# Results for crystals that contain thallium: density and volume per atom

For 9 crystals that contain thallium, the density and volume per atom were calculated with PBEsol in VASP 6.6.1. The results follow. The mean atomic mass follows directly from each formula and is not a calculated quantity.

| crystal | structure | mean atomic mass (u) | density (g/cm³) | volume per atom (Å³) |
|---|---|---|---|---|
| TlCuSn2P4 | I-4 | 78.66 | 5.569 | 23.451 |
| ErTlTe2 | R-3m | 156.71 | 7.997 | 32.542 |
| Tl2CdSnSb4 | Cm | 140.87 | 6.587 | 35.514 |
| TlAgSe2 | R-3m | 117.55 | 8.654 | 22.555 |
| Ca3Tl2Cd | P-3m1 | 106.90 | 6.461 | 27.474 |
| Tl2SnSe3 | P-1 | 127.40 | 7.202 | 29.372 |
| Na8Tl2Br2Cl7F | Pm | 50.98 | 3.608 | 23.465 |
| Y2GaTlO6 | R3 | 54.79 | 6.982 | 13.030 |
| AlTlNi6N2 | P4/mmm | 61.15 | 9.322 | 10.893 |

Where the volume per atom is larger, the mean atomic mass is mostly higher too. The trend does not hold for Na8Tl2Br2Cl7F against TlAgSe2. Although Na8Tl2Br2Cl7F has a larger volume per atom, 23.465 Å³ compared with 22.555 Å³, its mean atomic mass of 50.98 u is lower than the 117.55 u of TlAgSe2. Dividing the table by whether the crystals contain tin gives 3 crystals with a mean volume per atom of 29.446 Å³ and a remainder with a mean of 21.660 Å³. No crystal in the table exceeds the volume per atom of Tl2CdSnSb4, which is 35.514 Å³. None falls below that of AlTlNi6N2, which is 10.893 Å³.